This table contains calculated values of band gaps for 8 crystals of space group P4mm that contain oxygen. The calculations used SCAN and were carried out in GPAW 26.7.0. Atomic positions and cell parameters were taken from a preceding rev-vdW-DF2 relaxation. The column for mean atomic mass is derived from the composition alone.

```
crystal	mean atomic mass (u)	band gap (eV)
SnPbO2	89	0.796
ZnPbO2	76	1.769
GaAuO2	75	0.000
BaSnO2	72	1.090
SrSnO2	60	1.269
GeSnO2	56	0.892
CaSnO2	48	1.812
GaCuO2	41	0.000
```

From these data, no systematic connection between band gap and mean atomic mass can be stated. For CaSnO2 1.812 eV, SrSnO2 1.269 eV, BaSnO2 1.090 eV, which differ only in one element taken from successive periods of the same group, each step down the group lowers the band gap.